The table lists the maximum shift of a host atom, defect formation energy and outward shift of the neighbours of 12 point defects in crystals that contain titanium, calculated with PET-OMat-S in UPET.

| crystal | crystal structure | defect | max. shift of a host atom (Å) | defect formation energy (eV) | mean outward shift of neighbours (Å) |
|---|---|---|---|---|---|
| Ti3NbAl2C2 | P3m1 | Nb-on-Ti antisite (site 3 of 3), cell of 32 atoms | 0.04 | 0.364 | 0.013 |
| Ti3Co3SiGe2 | P-6 | Si-on-Ge antisite (next to 6 Co and 3 Ti), cell of 27 atoms | 0.06 | −0.647 | −0.049 |
| TiVCN | R3m | C vacancy, cell of 27 atoms | 0.16 | 0.194 | 0.132 |
| TiPd5Si | P4/mmm | Ti-on-Pd antisite (12-fold site), cell of 28 atoms | 0.05 | 1.136 | 0.002 |
| Ti2Ag2SiGe | Pmn2_1 | Si-on-Ag antisite (next to 2 Ag, 3 Ge, 1 Si and 6 Ti), cell of 24 atoms | 0.17 | 0.325 | −0.050 |
| TiNbB4 | P6/mmm | Nb-on-Ti antisite, cell of 54 atoms | 0.03 | 1.147 | 0.027 |
| ZrTiPd2Si4 | Pm | Zr-on-Pd antisite (7-fold site), cell of 32 atoms | 0.13 | −0.738 | 0.087 |
| TiPdGe | P-62m | Ti vacancy, cell of 26 atoms | 0.53 | 2.031 | 0.003 |
| ZrTiN2 | R-3m | Zr-on-Ti antisite, cell of 32 atoms | 0.06 | 0.002 | 0.056 |
| TiZn3AgP4 | P-43m | Ti vacancy, cell of 35 atoms | 0.16 | 4.619 | −0.156 |
| TiMoSi2C4 | P3m1 | C-on-Si antisite (site 2 of 2), cell of 32 atoms | 0.28 | 3.851 | −0.235 |
| Ti4Ni3PtSi4 | Pm | Si vacancy (site 1 of 4), cell of 23 atoms | 0.15 | 3.378 | −0.067 |

The outward shift of the neighbours mostly falls as the defect formation energy rises across the table. Compared with the Si-on-Ge antisite in Ti3Co3SiGe2, the Nb-on-Ti antisite in TiNbB4 has the higher defect formation energy (1.147 eV against −0.647 eV) and still the larger outward shift of the neighbours (0.027 Å against −0.049 Å). Each defect is neutral, and its energy is for atoms exchanged with the pure elements.